### Crystals that contain indium: density, mean nearest-neighbour distance and minimum direct gap

We calculated density, mean nearest-neighbour distance and minimum direct gap for 13 crystals that contain indium. The method was rev-vdW-DF2. The program was CP2K 2026.2. The results are listed below. The mean atomic mass is not a result of the calculations. It follows from the formula.

```
crystal,structure,density (g/cm³),mean nearest-neighbour distance (Å),minimum direct gap (eV),mean atomic mass (u)
AlIn3N4,R-3m,7.44,2.26,0.558,53
GaInO3,R3m,6.13,2.06,0.539,47
ScInN2,I-42d,5.10,2.13,2.236,47
InAlSb2,P-4m2,4.84,2.75,0.254,96
AlIn2As2P,Imm2,4.61,2.50,0.276,73
InP,zinc blende,4.59,2.58,0.318,73
Sc3InO6,Pm,4.53,2.06,2.583,35
GaIn2P3,Imm2,4.44,2.45,0.516,65
AlIn4AsP4,Imm2,4.41,2.54,0.462,69
ScAl4InN6,Cm,4.08,1.94,2.891,29
ScInAsCl,R3m,3.77,2.64,1.533,68
In2PCl,P-6m2,3.56,2.68,0.661,74
Al3InAsP3,Pmm2,3.32,2.43,1.592,45
```

A larger minimum direct gap tends to go with a lower mean atomic mass. ScInAsCl and GaInO3 run against this tendency. The minimum direct gap of ScInAsCl is larger, at 1.533 eV against 0.539 eV. Yet its mean atomic mass is higher, at 68 u against 47 u.

In2PCl and GaIn2P3 likewise break the pattern. The minimum direct gap is larger for In2PCl (0.661 eV) than for GaIn2P3 (0.516 eV). The mean atomic mass of In2PCl (74 u) is still higher than that of GaIn2P3 (65 u). For the 4 crystals that contain scandium, the minimum direct gap averages 2.311 eV. For all others it averages 0.575 eV. The minimum direct gap ranges from 0.254 eV for InAlSb2 to 2.891 eV for ScAl4InN6.